PBE calculations in CP2K 2026.2 give the ionisation energy, surface energy, band gap and electron affinity of the 10 films with (11-20) faces listed here.

| crystal | crystal structure | film | ionisation energy (eV) | surface energy (J/m²) | band gap (eV) | electron affinity (eV) |
|---|---|---|---|---|---|---|
| Al5As4P(11-20) | R3m | 6.0 Å | 5.5 | 0.803 | 0.32 | 5.15 |
| RbAsF6(11-20) | R-3 | 7.8 Å | 9.4 | 0.078 | 4.76 | 4.61 |
| In2AsP(11-20) | R3m | 6.4 Å | 5.0 | 0.540 | 0.64 | 4.37 |
| CdHgSeS(11-20) | R3m | 6.5 Å | 5.6 | 0.255 | 1.27 | 4.28 |
| Cd2SeS(11-20) | P3m1 | 6.4 Å | 5.9 | 0.290 | 1.85 | 4.08 |
| AlInSbAs(11-20) | R3m | 8.7 Å | 4.9 | 0.329 | 0.91 | 4.02 |
| MgSiN2(11-20) | R3m | 4.6 Å | 5.1 | 1.288 | 1.21 | 3.90 |
| ScCuS2(11-20) | P3m1 | 7.4 Å | 5.1 | 0.566 | 1.48 | 3.59 |
| Y2Te2O(11-20) | P-6m2 | 4.0 Å | 4.2 | 0.505 | 0.74 | 3.43 |
| ScTlS2(11-20) | P6_3/mmc | 3.8 Å | 5.9 | 0.333 | 2.58 | 3.28 |

As a rule, where the band gap is larger, the ionisation energy is higher too. Exceptions exist. For AlInSbAs(11-20), the band gap is 0.91 eV and the ionisation energy 4.9 eV, for Al5As4P(11-20) they are 0.32 eV and 5.5 eV, so the band gap of AlInSbAs(11-20) is larger while its ionisation energy is lower. RbAsF6(11-20) has the highest ionisation energy, 9.4 eV, and Y2Te2O(11-20) the lowest, 4.2 eV.